I ran MACE-MPA-0 calculations in MACE on 16 crystals of space group P3m1, and the table below collects their density and mean nearest-neighbour distance. The mean atomic mass is not a calculated result. It follows directly from the formula.

| crystal | density (g/cm³) | mean atomic mass (u) | mean nearest-neighbour distance (Å) |
|---|---|---|---|
| InAu | 10.709 | 155.89 | 2.808 |
| GaAuPd2Sn | 10.408 | 119.65 | 2.658 |
| Ga2SbN | 6.028 | 68.80 | 2.303 |
| AlGaIn2N4 | 5.867 | 47.80 | 1.997 |
| Sr3ZrRuSnO9 | 5.777 | 47.86 | 2.180 |
| AlIn3As2N2 | 5.708 | 68.66 | 2.281 |
| LaY | 5.418 | 113.91 | 3.597 |
| In3P2N | 5.103 | 70.07 | 2.377 |
| Ga3AsPN | 4.868 | 54.85 | 2.206 |
| YScAlN3 | 4.859 | 33.81 | 2.217 |
| Sc3In3B2N8 | 4.827 | 38.31 | 1.918 |
| KNa2Nb3O9 | 4.221 | 33.85 | 2.050 |
| Si7Ge9 | 4.001 | 53.14 | 2.411 |
| AlGa5P6 | 3.704 | 46.79 | 2.386 |
| CaMgO2 | 2.634 | 24.10 | 2.068 |
| Mg8Se3S5 | 2.482 | 36.98 | 2.501 |

Crystals with a higher density mostly have a higher mean atomic mass as well, though not in every case. I note an exception in AlGaIn2N4 and In3P2N. The density is 5.867 g/cm³ for AlGaIn2N4 and 5.103 g/cm³ for In3P2N, and the mean atomic mass is 47.80 u and 70.07 u, so the mean atomic mass of AlGaIn2N4 is lower. The volume per atom explains the result. For In3P2N it is 22.8 Å³, for AlGaIn2N4 13.5 Å³, and this larger volume outweighs the heavier atoms of In3P2N, making In3P2N the less dense of the two. I find the highest density for InAu (10.709 g/cm³) and the lowest for Mg8Se3S5 (2.482 g/cm³). A calculation like this cannot tell me whether all of these crystals can be made. Some of them are known only on paper.